Computed maximum shift of a host atom, maximum gap near the Fermi level, maximum atomic spin moment and outward shift of the neighbours of sodium vacancies

The table lists maximum shift of a host atom, maximum gap near the Fermi level, maximum atomic spin moment and outward shift of the neighbours for 8 sodium vacancies. I calculated all values with PBEsol in VASP.

```
crystal,crystal structure,defect,max. shift of a host atom (Å),max. gap near the Fermi level (eV),max. spin moment of an atom (μB),mean outward shift of neighbours (Å)
Na6LiAgS4,C2/m,"Na vacancy (4-fold site), cell of 23 atoms",0.760,2.344,0.18,0.3
Na3BN2,P2_1/c,"Na vacancy (4-fold site), cell of 23 atoms",0.400,1.789,0.12,0.1
Na3SbO3,I-43m,"Na vacancy, cell of 27 atoms",0.275,2.609,0.07,0.1
Na3BiO4,P2/c,"Na vacancy (site 3 of 3), cell of 31 atoms",0.211,0.846,0.39,0.1
Na2WO4,spinel,"Na vacancy, cell of 27 atoms",0.131,4.959,0.09,0.1
NaNO3,R-3c,"Na vacancy, cell of 39 atoms",0.130,3.036,0.05,0.1
NaCoO2,R-3m,"Na vacancy, cell of 27 atoms",0.101,0.742,0.13,0.0
NaLiNb2O6,R3,"Na vacancy, cell of 39 atoms",0.083,2.965,0.07,0.1
```

The maximum gap near the Fermi level ranges from 0.742 eV for the Na vacancy in NaCoO2 to 4.959 eV for the Na vacancy in Na2WO4. The maximum atomic spin moment and the maximum gap near the Fermi level tend to move in opposite directions here. The Na vacancy in Na2WO4 and the Na vacancy in Na3SbO3 go against this. The Na vacancy in Na2WO4 has the larger maximum atomic spin moment (0.09 μB against 0.07 μB), yet its maximum gap near the Fermi level is larger: 4.959 eV against 2.609 eV.